**Calculated work function and density of states near the Fermi level of films that contain nitrogen**

The table below lists the work function and density of states near the Fermi level of 7 films that contain nitrogen, all calculated with optB86b-vdW in VASP. The crystal structures had already been relaxed with r2SCAN before these calculations were made.

```
crystal        crystal structure    film  work function (eV)  DOS within 0.2 eV of the Fermi level (states/eV per atom)
HfTiN2(100)                 C2/m  13.9 Å                 3.7                                                      0.453
Hf2AlN(11-20)           P6_3/mmc   7.9 Å                 3.6                                                      0.610
ZrN(001)               rock salt  20.5 Å                 2.5                                                      0.352
Ti3MoN2(010)                Imm2   8.3 Å                 3.8                                                      0.880
ZrTiN2(110)               P4/mmm  11.0 Å                 2.7                                                      0.455
Ca2N(11-20)                 R-3m   8.9 Å                 2.6                                                      0.354
TiNbN2(001)             I4_1/amd  10.7 Å                 3.3                                                      0.454
```

The density of states near the Fermi level spans the range from 0.352 states/eV per atom for ZrN(001) to 0.880 states/eV per atom for Ti3MoN2(010). A higher density of states near the Fermi level tends to go with a larger work function in this table. One pair that breaks the pattern is ZrTiN2(110) and HfTiN2(100). Although ZrTiN2(110) has a higher density of states near the Fermi level (0.455 states/eV per atom, compared with 0.453 states/eV per atom for HfTiN2(100)), its work function is smaller (2.7 eV, compared with 3.7 eV). With a density of states near the Fermi level of 0.453 states/eV per atom, HfTiN2(100) nearly matches ZrTiN2(110) at 0.455 states/eV per atom, yet the two part company on work function, with 3.7 eV and 2.7 eV.